## Table of density of states near the Fermi level and net spin moment per atom for crystals of space group Fm-3m

The table below lists the density of states near the Fermi level and net spin moment per atom of 6 crystals of space group Fm-3m, which I calculated with LDA in SIESTA 5.4.2. Unlike the calculated columns, the mean atomic mass needs nothing beyond the formula.

| crystal | DOS within 0.2 eV of the Fermi level (states/eV per atom) | mean atomic mass (u) | net moment per atom (μB) |
|---|---|---|---|
| Ba2ZrMoO6 | 0.354 | 55.78 | 0.000 |
| Ba2TaRuO6 | 0.453 | 65.27 | 0.052 |
| Ba2SrIrO6 | 0.624 | 65.05 | 0.183 |
| FeW3 | 0.647 | 151.84 | 0.447 |
| Ba2FeI6 | 0.782 | 121.32 | 0.440 |
| TiSnH6 | 0.900 | 21.58 | 0.203 |

The net spin moment per atom ranges from 0.000 μB for Ba2ZrMoO6 to 0.447 μB for FeW3. In general, a larger net spin moment per atom goes with a higher density of states near the Fermi level in this set, with some exceptions. An example against the trend: FeW3 has a larger net spin moment per atom than TiSnH6, 0.447 μB compared with 0.203 μB, and still a lower density of states near the Fermi level, 0.647 states/eV per atom compared with 0.900 states/eV per atom. The 3 crystals that contain oxygen have a mean net spin moment per atom of 0.078 μB. For the others the mean is 0.363 μB.